For 8 crystals that contain tellurium, we calculated the band gaps. The calculations used LDA and were carried out in Elk 10.4.9. A separate method, rVV10, was used to relax the structures first. The mean atomic mass needs no simulation. Each formula determines it.

```
crystal   structure  mean atomic mass (u)  band gap (eV)
ZrSn3Te8      P-3m1                 122.3           0.00
CrTe2         P-3m1                 102.4           0.00
CdTe      rock salt                 120.0           0.00
PtSnTe4       P-3m1                 137.4           0.00
Ge2TeSe      Pmc2_1                  88.0           0.53
MoTe2      P6_3/mmc                 117.0           0.70
MoTe2           R3m                 117.0           0.72
WTe2            R3m                 146.3           0.87
```

Knowing the mean atomic mass of a crystal here says little about its band gap.